Crystals that contain tungsten and their computed density of states near the Fermi level and Fermi velocity

The table below lists density of states near the Fermi level and Fermi velocity for 8 crystals that contain tungsten, all calculated with r2SCAN in GPAW 26.7.0.

| crystal | DOS within 0.2 eV of the Fermi level (states/eV per atom) | mean Fermi velocity (×10⁵ m/s) |
|---|---|---|
| TiAl2W (Pmmm) | 0.46 | 4.6 |
| CuPtW2 (Pmm2) | 0.48 | 4.4 |
| AlW (Cmme) | 0.56 | 4.9 |
| WP (wurtzite) | 0.61 | 4.6 |
| AgW3 (Immm) | 0.62 | 4.3 |
| CuIrWMo (Pmm2) | 0.64 | 4.3 |
| Al2NiW (Heusler) | 0.76 | 4.3 |
| AlRu2W (Heusler) | 1.20 | 2.4 |

At one end of the Fermi velocity range we find AlW with 4.9 ×10⁵ m/s, and at the other end AlRu2W with 2.4 ×10⁵ m/s. On the whole, a crystal with a higher density of states near the Fermi level usually has a lower Fermi velocity. The tendency does not hold for AlW and TiAl2W. The density of states near the Fermi level is 0.56 states/eV per atom for AlW and 0.46 states/eV per atom for TiAl2W, while the Fermi velocity is 4.9 ×10⁵ m/s and 4.6 ×10⁵ m/s respectively, so the Fermi velocity of AlW is higher.